Crystals that contain oxygen: volume per atom, elastic constant C12, elastic constant C11 and minimum optical phonon frequency

We start from a table of 11 crystals that contain oxygen. The columns give the volume per atom, elastic constant C12, elastic constant C11 and minimum optical phonon frequency, which were obtained from MACE-MPA-0 calculations run in MACE.

| crystal | structure | volume per atom (Å³) | C12 (GPa) | C11 (GPa) | min. optical phonon at Γ (cm⁻¹) |
|---|---|---|---|---|---|
| NbVO4 | P-42_1m | 11.65 | 154.50 | 236 | 82.03 |
| LaScNb2O8 | I-4 | 12.98 | 126.27 | 207 | 89.05 |
| SrCaO4 | I422 | 13.09 | 124.66 | 134 | 155.61 |
| Mg5Cd2O7 | R-3m | 10.75 | 85.79 | 255 | 59.20 |
| BaSnTeO2 | P4/mmm | 23.69 | 82.15 | 124 | −111.66 |
| HfAu2PbO4 | P-3m1 | 16.08 | 74.92 | 150 | −30.77 |
| Sr2AgIO6 | Fm-3m | 14.75 | 61.93 | 151 | −165.82 |
| Ba2NbSbO6 | P4/mmm | 15.54 | 61.22 | 216 | −130.21 |
| GaCuO2 | P3m1 | 12.67 | 56.00 | 101 | 57.69 |
| Th2AsIO2 | P4mm | 21.09 | 52.08 | 166 | 60.77 |
| WSeO6 | P4/mmm | 13.61 | 22.19 | 428 | −362.33 |

Comparing the columns, crystals with a higher minimum optical phonon frequency mostly have a higher elastic constant C12 as well. Compare Th2AsIO2 and BaSnTeO2. Th2AsIO2 has the higher minimum optical phonon frequency, 60.77 cm⁻¹ against −111.66 cm⁻¹. But its elastic constant C12, 52.08 GPa, is lower than the 82.15 GPa of BaSnTeO2. Look at the signs in the phonon table. Any negative entry is how an imaginary frequency is written, and an imaginary frequency tells us the structure is not stable in this form.